### Comparing density, formation energy and volume per atom in crystals of space group I4/mmm

Here we have 12 crystals of space group I4/mmm, and for each one the table lists the density, formation energy and volume per atom, all calculated with PBEsol in the unnamed plane-wave code.

```
crystal       density (g/cm³)  formation energy (eV/atom)  volume per atom (Å³)
Hf6TaWC8               13.542                       −0.83                  11.7
HfTa2Nb2N5             12.343                       −1.27                  10.7
HgPb2H6                 9.542                        0.43                  12.0
ThCu2Si2                8.532                       −0.63                  16.2
Zr2Pb3O7                8.490                       −2.22                  14.9
SrCd4                   6.926                       −0.24                  25.8
V7Fe                    6.893                       −0.11                  12.4
ThAl8Pd4                6.878                       −0.71                  16.2
TeSe                    6.535                        0.04                  26.2
BaZn2As2                6.272                       −0.66                  22.1
Cs2GePbI2Br4            4.771                       −1.25                  39.0
VAl3                    3.801                       −0.29                  14.4
```

If we look down the density column, Hf6TaWC8 has the highest density, 13.542 g/cm³, while VAl3 has the lowest density, 3.801 g/cm³. Most of the time, the crystal with the larger volume per atom is the one with the lower density. Take SrCd4 and VAl3, though. The volume per atom of SrCd4 is larger, 25.8 Å³ to 14.4 Å³, but its density, at 6.926 g/cm³, is higher than the 3.801 g/cm³ of VAl3. Look at the mean atomic masses, 107.45 u for SrCd4 and 32.97 u for VAl3. Density is that mass over the volume per atom, so the heavier atoms of SrCd4 outweigh its larger volume per atom and make it the denser crystal.